**Calculated surface energy and mean nearest-neighbour distance of films with (11-20) faces that contain oxygen**

The 9 films with (11-20) faces that contain oxygen in the table below were calculated with MACE-MPA-0 in MACE 0.3.16, and for each we give the surface energy and mean nearest-neighbour distance.

```
crystal           crystal structure    film  surface energy (J/m²)  mean nearest-neighbour distance (Å)
MgZnCdO3(11-20)                P3m1   7.7 Å                    1.3                                 2.07
CaSb2O6(11-20)                P-31m  10.6 Å                    1.3                                 2.02
La3LuO6(11-20)                 P3m1   3.9 Å                    0.9                                 2.21
LaCuO3(11-20)                  R-3c  11.0 Å                    0.8                                 2.00
ZnBeO2(11-20)                  P3m1   4.5 Å                    0.8                                 1.67
ZnCuO2(11-20)                  P3m1   6.4 Å                    0.7                                 1.91
MgZn2HgO4(11-20)               P3m1   6.7 Å                    0.7                                 1.97
TiAlBi2O6(11-20)                R-3  11.1 Å                    0.4                                 1.96
Cs2O(11-20)                    R-3m   6.4 Å                    0.2                                 2.66
```

CaSb2O6(11-20) (2.02 Å) and LaCuO3(11-20) (2.00 Å) match closely in mean nearest-neighbour distance. Their surface energy, however, is 1.3 J/m² and 0.8 J/m², respectively. Comparing the mean nearest-neighbour distance with the surface energy, no clear trend emerges across these crystals.